Fermi velocity, degree of spin polarisation near the Fermi level and maximum atomic spin moment in a set of crystals that contain iron

Below are Fermi velocity, degree of spin polarisation near the Fermi level and maximum atomic spin moment for 8 crystals that contain iron. They come from calculations with PW91, carried out in FLEUR MaX-R8.1. The structures used here come from earlier relaxations with PBE.

```
crystal	structure	mean Fermi velocity (×10⁵ m/s)	degree of spin polarisation (%)	max. spin moment of an atom (μB)
FePd3	Cu3Au type	2.841	48.79	3.30
FeNi2Rh	P3m1	2.088	35.70	2.71
FeCo3	Cu3Au type	3.105	65.33	2.62
FeNi	R-3m	3.436	60.05	2.56
FeCo2	P-3m1	3.118	62.22	2.48
FeTe	NiAs type	2.733	33.00	1.91
FePdB2	Amm2	3.637	13.02	1.50
FePtB2	Amm2	3.517	11.65	1.33
```

There is a tendency for the Fermi velocity to go down as the maximum atomic spin moment goes up, with some exceptions. The tendency does not hold for FeCo3 and FeTe. Although FeCo3 has the larger maximum atomic spin moment, 2.62 μB compared with 1.91 μB, its Fermi velocity of 3.105 ×10⁵ m/s is higher than the 2.733 ×10⁵ m/s of FeTe. FePdB2 has the highest Fermi velocity here, at 3.637 ×10⁵ m/s, and FeNi2Rh the lowest, at 2.088 ×10⁵ m/s.